Computed electron affinity, ionisation energy and minimum direct gap of films that contain arsenic

The table below lists the electron affinity, ionisation energy and minimum direct gap of 11 films that contain arsenic. All values were calculated with HSE06@PBE in GPAW. Before these calculations, all structures had been relaxed with PBE.

```
crystal,crystal structure,film,electron affinity (eV),ionisation energy (eV),minimum direct gap (eV)
GaBAs2(11-20),R3m,11.2 Å,4.080,5.033,1.3
AlGa3AsP3(010),Cm,5.9 Å,4.706,5.820,1.3
Al2GaAs2P(100),I-4m2,6.0 Å,4.766,5.707,1.3
Al2InAs2P(100),Imm2,6.1 Å,4.633,5.696,1.3
ZnAs(010),Pbca,11.0 Å,3.852,5.167,1.6
Ga4As3P(010),Cm,10.1 Å,3.912,5.396,1.6
Ga4In2AsP4N(100),–,"8 Å, N at the surface",4.030,5.654,1.6
Al4GaAs5(100),Imm2,8.1 Å,3.849,5.687,1.8
Ga5InAs3P3(10-10),P31m,6.0 Å,4.274,5.889,2.1
Al2AsP(11-20),P3m1,11.9 Å,3.592,5.898,2.4
AlGa2As3(100),Imm2,4.1 Å,3.321,5.783,2.5
```

Al2GaAs2P(100) had the largest electron affinity of all the crystals, 4.766 eV, whereas the electron affinity of AlGa2As3(100) was the smallest, 3.321 eV. When the crystals were compared, those with a larger electron affinity mostly had a smaller minimum direct gap. Ga5InAs3P3(10-10) and ZnAs(010) went against this. With 4.274 eV, Ga5InAs3P3(10-10) had a larger electron affinity than ZnAs(010), which had 3.852 eV. Even so, the minimum direct gap of Ga5InAs3P3(10-10), 2.1 eV, was larger than that of ZnAs(010), 1.6 eV. Averaged over the 7 crystals that contain phosphorus, the electron affinity was 4.273 eV. For the other crystals it was 3.776 eV.